## Films with (010) faces: computed ionisation energy, electron affinity and band gap

Below you will find ionisation energy, electron affinity and band gap of 6 films with (010) faces. The numbers come from PBEsol calculations run in CP2K. The geometries were taken as relaxed with HSE06, a different method from the one used for these results.

| crystal | crystal structure | film | ionisation energy (eV) | electron affinity (eV) | band gap (eV) |
|---|---|---|---|---|---|
| Ba3MoO6(010) | C2/m | 6.0 Å | 4.39 | 1.757 | 2.6 |
| La2SeNF(010) | C2/m | 8.1 Å | 3.94 | 2.076 | 1.9 |
| SrZnO2(010) | Pnma | 5.0 Å | 4.10 | 2.968 | 1.1 |
| Sr2ZnBiP(010) | P2_1/m | 6.7 Å | 3.89 | 3.195 | 0.7 |
| HfO2(010) | Pnma | 9.9 Å | 7.40 | 3.559 | 3.8 |
| CdGeN2(010) | Pna2_1 | 3.4 Å | 5.68 | 4.241 | 1.4 |

In most cases a larger band gap goes along with a higher ionisation energy. Ba3MoO6(010) goes against this: its band gap is larger than that of CdGeN2(010) (2.6 eV against 1.4 eV), yet its ionisation energy is lower (4.39 eV against 5.68 eV). Crystals that contain oxygen (3 of them) average 2.5 eV in band gap, compared with 1.3 eV for the remainder. Of all the crystals listed, HfO2(010) has the largest band gap (3.8 eV) and Sr2ZnBiP(010) the smallest (0.7 eV).